For 16 crystals that contain sodium we calculated the effective electron mass, effective hole mass and band gap with LDA in FLEUR MaX-R8.1. The values are set out in the following table. The geometries used here are those obtained from an earlier relaxation with PBEsol. Mean atomic masses are taken from the formulae rather than from the calculations.

```
crystal	structure	mean atomic mass (u)	electron mass (mₑ)	hole mass (mₑ)	band gap (eV)
Na3Sb	Fm-3m	47.68	0.042	0.12	0.374
Na2MgZnAs2	P-4m2	47.58	0.055	0.13	0.414
NaNbSe2	P6_3/mmc	68.46	0.490	0.76	0.434
NaLaMg4Bi4	P2/m	109.50	0.157	0.29	0.499
NaScTe2	I4/mcm	80.79	0.608	0.53	0.623
Na2BiSbO6	R3	47.27	0.691	4.33	0.732
NaLi5As2	P3m1	25.94	0.333	0.44	0.799
NaMgAs	P4/nmm	40.74	0.100	0.23	0.897
NaPt2S3	R-3m	84.89	0.393	1.26	0.964
Na2NbBiO6	R3	44.39	0.505	3.47	1.168
BaNa2S2	P-3m1	49.49	0.279	0.92	2.816
KNa3I4	Pm-3m	76.96	0.272	0.76	3.265
Na4MgCdCl8	P2/m	36.59	0.441	1.49	3.781
NaBr	rock salt	51.45	0.298	0.91	3.841
Na2BrCl	P4/mmm	40.33	0.335	1.03	4.253
NaCl	rock salt	29.22	0.378	1.19	4.782
```

At the top of the range for effective electron mass is Na2BiSbO6, with 0.691 mₑ. At the bottom is Na3Sb, with 0.042 mₑ. On the whole, crystals with a larger effective electron mass also have a larger effective hole mass. Compare NaScTe2 with Na2BrCl: effective electron mass 0.608 mₑ against 0.335 mₑ, effective hole mass 0.53 mₑ against 1.03 mₑ. Here the larger effective electron mass comes with a smaller effective hole mass, contrary to the tendency. Another exception concerns NaNbSe2 and NaCl. Although NaNbSe2 has the larger effective electron mass of the two, 0.490 mₑ as opposed to 0.378 mₑ, its effective hole mass of 0.76 mₑ is smaller than the 1.19 mₑ found for NaCl. The 3 crystals that contain arsenic have a mean effective electron mass of 0.163 mₑ, against 0.376 mₑ for the remainder. Band gaps calculated with LDA are usually smaller than measured ones.